## Calculated lattice parameter b, density and lattice parameter a across crystals of space group Pnma that contain iodine

The table lists 6 crystals of space group Pnma that contain iodine. For each one it gives the lattice parameter b, density and lattice parameter a. All values were calculated with PET-MAD-S 1.6 in UPET.

```
crystal,b (Å),density (g/cm³),a (Å)
BiSeI,4.2610,6.562,8.90
TlPbI3,4.6828,6.306,10.26
BiSI,4.2004,6.264,8.69
CsPbI3,4.8489,5.192,10.62
SrI2,4.9658,4.360,12.43
RbBaI3,5.1915,4.244,9.27
```

The lattice parameter a and the lattice parameter b tend to rise together. Where the lattice parameter a is larger, the lattice parameter b is usually larger too. Not every crystal fits. CsPbI3 has a larger lattice parameter a than RbBaI3, 10.62 Å against 9.27 Å. Yet its lattice parameter b is smaller, 4.8489 Å against 5.1915 Å.